Net spin moment per atom, volume per atom and band gap on the k-point mesh computed for crystals of space group Cm

We calculate the net spin moment per atom, volume per atom and band gap on the k-point mesh of 8 crystals of space group Cm with PBE+U in VASP, and the following table reports the results. Zero stands for any gap under 0.1 eV.

```
crystal      net moment per atom (μB)  volume per atom (Å³)  gap on the k-point mesh (eV)
Cs5RbFe2O5                        0.0                 27.05                           1.7
Cs2V2Al2O7                        0.0                 19.85                           2.1
RbCr3P5O19                        0.2                 14.39                           0.0
HfCr4Sn5O15                       0.4                 13.08                           0.0
MgMn3Zn4O8                        0.3                 12.97                           0.3
Ba3V2AlO9                         0.1                 12.79                           1.3
VMn2PO7                           0.9                 12.55                           1.7
ZrMn9O15                          1.5                 11.07                           0.1
```

The table shows a general tendency for the net spin moment per atom to drop as the volume per atom grows. Compare HfCr4Sn5O15 with Ba3V2AlO9. The volume per atom of HfCr4Sn5O15 is larger (13.08 Å³ against 12.79 Å³), while its net spin moment per atom is larger (0.4 μB against 0.1 μB).